Calculated transverse speed of sound, elastic constant C11 and elastic constant C33 of crystals that contain aluminium

We calculate the transverse speed of sound, elastic constant C11 and elastic constant C33 of 13 crystals that contain aluminium with PET-OMAD-S in UPET, and the table below gives the results.

```
crystal      structure  transverse speed of sound (km/s)  C11 (GPa)  C33 (GPa)
AlBP2            P-4m2                              4.80        193      216.8
GaAlN2            P3m1                              4.74        347      362.9
Al5W            P6_322                              4.13        257      289.0
Al3CoNiRu         P4mm                              3.75        255      310.8
Al3GaIn4N8        P3m1                              3.49        252      309.8
AlGa3P4           P3m1                              3.43        141      165.1
Al4SbAsN2        P-42m                              2.73        169      146.8
Zr4AlSn          P-6m2                              2.73        180      213.8
TaAl2Ru         I4/mmm                              2.48        232      276.3
Al2GaIn3As6       P3m1                              2.41        103      113.4
AlAg8           I4/mmm                              1.96        174      146.3
Al2Cu5Ag          R-3m                              1.89        223      238.4
Al2CdTe4         P-42m                              1.74         49       40.9
```

The transverse speed of sound ranges from 1.74 km/s for Al2CdTe4 to 4.80 km/s for AlBP2. The elastic constant C33 tends to rise with the transverse speed of sound: where the transverse speed of sound is higher, the elastic constant C33 is mostly higher too. AlBP2 and Al3GaIn4N8 go against this tendency: AlBP2 has the higher transverse speed of sound (4.80 km/s against 3.49 km/s), yet its elastic constant C33 is lower, 216.8 GPa against 309.8 GPa. AlBP2 and GaAlN2 have nearly the same transverse speed of sound (4.80 km/s and 4.74 km/s), but clearly different values of elastic constant C33: 216.8 GPa and 362.9 GPa.